## Band gap, bulk modulus and shear modulus for a set of crystals of space group Cm

Here are calculated values for 15 crystals of space group Cm, covering band gap, bulk modulus and shear modulus, obtained with r2SCAN using the unnamed plane-wave code.

| crystal | band gap (eV) | bulk modulus (GPa) | shear modulus (GPa) |
|---|---|---|---|
| WMoSiGe3 | 0.0 | 193 | 166.01 |
| TaAg3Pt | 0.0 | 154 | 55.12 |
| B4SbAsP2 | 0.8 | 140 | 133.18 |
| ZrHf3Si8 | 0.0 | 133 | 99.20 |
| Zr3HfSi8 | 0.0 | 131 | 99.35 |
| AlGa3B2P6 | 1.2 | 105 | 74.08 |
| ZnGaCuS3 | 1.0 | 82 | 37.05 |
| Al4SbAsP2 | 1.1 | 75 | 43.96 |
| Ga4SbAsP2 | 0.5 | 72 | 47.38 |
| Cu2HgSnTeSeS2 | 0.0 | 61 | 21.61 |
| Zn3HgSe4 | 1.0 | 60 | 23.65 |
| In4SbAsP2 | 0.0 | 57 | 28.57 |
| HgCdSe2 | 0.2 | 51 | 14.14 |
| CdAg2PbTeS3 | 0.0 | 48 | 12.49 |
| AlGa2Cd3Bi3Te3 | 0.0 | 41 | 19.32 |

Looking at the bulk modulus, the extremes are WMoSiGe3 at 193 GPa and AlGa2Cd3Bi3Te3 at 41 GPa. On the whole, a higher shear modulus goes along with a higher bulk modulus in this set. The trend breaks for Zr3HfSi8 relative to TaAg3Pt, where a higher shear modulus (99.35 GPa rather than 55.12 GPa) comes with a bulk modulus that is lower, namely 131 GPa rather than 154 GPa.